Computed formation energy, volume per atom and density, crystals of space group Pnma

SevenNet was used with SevenNet-0+D3(BJ) to calculate the formation energy, volume per atom and density of the 16 crystals of space group Pnma tabulated below. Unlike the other columns, the mean atomic mass comes straight from the composition and involves no calculation of the crystal.

<table>
<tr><th>crystal</th><th>formation energy (eV/atom)</th><th>volume per atom (Å³)</th><th>density (g/cm³)</th><th>mean atomic mass (u)</th></tr>
<tr><td>BiSI</td><td>-0.66</td><td>29.9</td><td>6.822</td><td>123</td></tr>
<tr><td>CsPbBr3</td><td>-1.56</td><td>37.6</td><td>5.126</td><td>116</td></tr>
<tr><td>SbSI</td><td>-0.56</td><td>28.9</td><td>5.370</td><td>94</td></tr>
<tr><td>BiSCl</td><td>-0.83</td><td>25.2</td><td>6.071</td><td>92</td></tr>
<tr><td>Sb2S3</td><td>-0.40</td><td>22.7</td><td>4.961</td><td>68</td></tr>
<tr><td>BiF3</td><td>-2.46</td><td>13.4</td><td>8.240</td><td>66</td></tr>
<tr><td>LaInO3</td><td>-2.64</td><td>14.2</td><td>7.056</td><td>60</td></tr>
<tr><td>BaO2</td><td>-1.97</td><td>17.1</td><td>5.480</td><td>56</td></tr>
<tr><td>TaAsO5</td><td>-2.05</td><td>16.1</td><td>4.957</td><td>48</td></tr>
<tr><td>K2SnO3</td><td>-1.77</td><td>17.7</td><td>3.836</td><td>41</td></tr>
<tr><td>NbAsO5</td><td>-1.87</td><td>16.3</td><td>3.606</td><td>35</td></tr>
<tr><td>CaF2</td><td>-3.95</td><td>12.5</td><td>3.462</td><td>26</td></tr>
<tr><td>Mg2SiO4</td><td>-2.94</td><td>10.4</td><td>3.211</td><td>20</td></tr>
<tr><td>MgSiO3</td><td>-2.77</td><td>8.1</td><td>4.103</td><td>20</td></tr>
<tr><td>CO2</td><td>-1.36</td><td>13.8</td><td>1.768</td><td>15</td></tr>
<tr><td>H3OF</td><td>-1.39</td><td>8.0</td><td>1.571</td><td>8</td></tr>
</table>

Across the set, volume per atom ranges from 8.0 Å³ for H3OF to 37.6 Å³ for CsPbBr3. Sorting the table by volume per atom shows that the mean atomic mass is mostly higher where the volume per atom is larger, though not in every case.

K2SnO3 and BiF3 go against this tendency. The volume per atom of K2SnO3 is larger (17.7 Å³ compared with 13.4 Å³), but its mean atomic mass, at 41 u, is lower than the 66 u of BiF3. NbAsO5 and LaInO3 also run against the trend. At 16.3 Å³, the volume per atom of NbAsO5 is larger than that of LaInO3, which is 14.2 Å³. Even so, NbAsO5 has the lower mean atomic mass: 35 u, compared with 60 u for LaInO3.